### Table of volume per atom and band gap for crystals that contain silicon

I used the unnamed code with r2SCAN+rVV10 to calculate the volume per atom and band gap of 8 crystals that contain silicon. The table collects the results. The mean atomic mass is listed for reference and follows from the formula alone.

| crystal | structure | mean atomic mass (u) | volume per atom (Å³) | band gap (eV) |
|---|---|---|---|---|
| SiO2 | rutile | 20 | 7.8 | 6.57 |
| CaSiH6 | R-3 | 9 | 8.4 | 2.21 |
| SiO2 | CdI2 type | 20 | 9.3 | 7.21 |
| SiC | zinc blende | 20 | 10.3 | 1.68 |
| WSi2 | I4/mmm | 80 | 13.3 | 0.00 |
| SiO2 | R32 | 20 | 15.8 | 6.21 |
| Ta2Si | I4/mcm | 130 | 15.9 | 0.00 |
| SiS2 | 2H-MoS2 type | 31 | 18.2 | 0.00 |

Crystals with a larger volume per atom mostly have a higher mean atomic mass as well. The tendency does not hold for CaSiH6 and SiO2 (rutile). The volume per atom of CaSiH6 is larger (8.4 Å³ against 7.8 Å³), but its mean atomic mass (9 u) is lower than that of SiO2 (rutile) (20 u). The volume per atom ranges from 7.8 Å³ for SiO2 (rutile) to 18.2 Å³ for SiS2.